Calculated values of minimum direct gaps follow for 16 crystals that contain magnesium. Method: mBJ. Program: VASP. The structures used here were relaxed in advance at the r2SCAN level. Unlike the other columns, mean atomic mass follows from the formula alone.

| crystal | structure | mean atomic mass (u) | minimum direct gap (eV) |
|---|---|---|---|
| MgCdTe2 | R3m | 98 | 2.24 |
| MgZn4O5 | P3m1 | 37 | 2.76 |
| MgZnO2 | R-3m | 30 | 4.14 |
| MgAg2HgAs2S6 | P1 | 65 | 2.22 |
| Mg2ZnCd3S6 | P2/m | 54 | 2.21 |
| MgHgO2 | Pmmn | 64 | 0.75 |
| MgCO3 | R-3c | 17 | 7.73 |
| MgZn3SeS3 | R3m | 49 | 3.62 |
| MgSiAs2O8 | Amm2 | 28 | 4.05 |
| Mg2Zn3O5 | Cm | 32 | 3.37 |
| MgZn2S3 | R3m | 42 | 4.00 |
| MgZn3Cd2O6 | Cm | 45 | 2.24 |
| MgMnO2 | P2_1/m | 28 | 3.21 |
| MgZnMo2O8 | P2 | 34 | 3.09 |
| MgCd2Te3 | P3m1 | 105 | 2.05 |
| MgGeO3 | R32 | 29 | 5.00 |

At the top of the range in minimum direct gap stands MgCO3, with 7.73 eV. At the bottom stands MgHgO2, with 0.75 eV. Crystals with a larger minimum direct gap mostly have a lower mean atomic mass. One exception: MgZn3SeS3 has a larger minimum direct gap than MgZn4O5, 3.62 eV against 2.76 eV, but a higher mean atomic mass, 49 u against 37 u. MgZn2S3 and MgMnO2 give one more counter-example. With the larger minimum direct gap of the two, 4.00 eV against 3.21 eV, MgZn2S3 still has the higher mean atomic mass: 42 u against 28 u. The 4 crystals that contain cadmium have a mean minimum direct gap of 2.19 eV. The others average 3.66 eV. MgCdTe2 and Mg2ZnCd3S6 have nearly the same minimum direct gap (2.24 eV and 2.21 eV) but clearly different mean atomic mass: 98 u against 54 u.